Crystals of space group Cmc2_1: formation energy and volume per atom

Below are 13 crystals of space group Cmc2_1. For each one the table gives the formation energy and volume per atom, as calculated with PBE+U in VASP 6.6.1.

| crystal | formation energy (eV/atom) | volume per atom (Å³) |
|---|---|---|
| Y3MnO6 | -3.461 | 13.37 |
| La3CrO6 | -3.422 | 16.20 |
| Sc2V3BiO9 | -2.760 | 12.42 |
| Li2Fe3MoO8 | -1.933 | 10.70 |
| La3CoO6 | -3.262 | 16.00 |
| Sc2CrO5 | -3.195 | 12.57 |
| TiMn3Ag2O8 | -1.832 | 12.17 |
| Li2MnOF4 | -2.691 | 11.31 |
| CaTa2Fe2O9 | -2.784 | 13.05 |
| Mg4Co2O7 | -2.196 | 10.32 |
| LiFeF3 | -2.829 | 11.64 |
| Zn2FeBiO6 | -1.460 | 11.94 |
| Fe2SiO5 | -2.144 | 10.80 |

- A higher formation energy mostly comes with a smaller volume per atom in this table, though not in every case.
- Exceptions exist. Take Zn2FeBiO6: its formation energy, -1.460 eV/atom, is higher than that of Mg4Co2O7, -2.196 eV/atom. Yet its volume per atom, 11.94 Å³, is larger than that of Mg4Co2O7, 10.32 Å³.
- Of all entries, La3CrO6 has the largest volume per atom at 16.20 Å³, and Mg4Co2O7 has the smallest volume per atom at 10.32 Å³.

Keep in mind that a calculation like this cannot show whether each crystal can be made. Some are known only on paper.